### Computed density and volume per atom across crystals of space group P-6m2 that contain sulfur

Below you'll find density and volume per atom of 16 crystals of space group P-6m2 that contain sulfur, as calculated with PBE in VASP 6.6.1. Mean atomic mass in the table comes from the formula, not from the calculations.

```
crystal    density (g/cm³)  volume per atom (Å³)  mean atomic mass (u)
MgBe2SeS2             3.20                  16.0                  30.9
ScPt3S               11.80                  18.6                 132.5
ScGaS                 4.07                  20.0                  48.9
NbWS4                 5.48                  20.4                  67.5
Ga2S                  4.26                  22.3                  57.2
InReS4                5.33                  22.3                  71.5
Cd7S                  7.49                  22.7                 102.4
ScGa5S                4.05                  24.9                  60.8
GaSi2S2               2.51                  25.2                  38.0
Ge4S                  4.21                  25.5                  64.5
MgCd2SeS2             4.20                  25.9                  65.4
CdHgS2                5.75                  27.2                  94.3
MgSI                  3.72                  27.3                  61.1
Bi3S                  9.71                  28.2                 164.8
Ca3S                  1.91                  33.2                  38.1
Si2Bi2S               5.04                  33.3                 101.2
```

There is a tendency for mean atomic mass and density to rise together: where the mean atomic mass is higher, the density is usually higher too. Against the tendency, MgCd2SeS2 and Ga2S stand the other way round in density: MgCd2SeS2 has the higher mean atomic mass (65.4 u vs. 57.2 u), but a density of 4.20 g/cm³, which is lower than 4.26 g/cm³. Of all entries, ScPt3S shows the highest density, 11.80 g/cm³, and Ca3S the lowest, 1.91 g/cm³.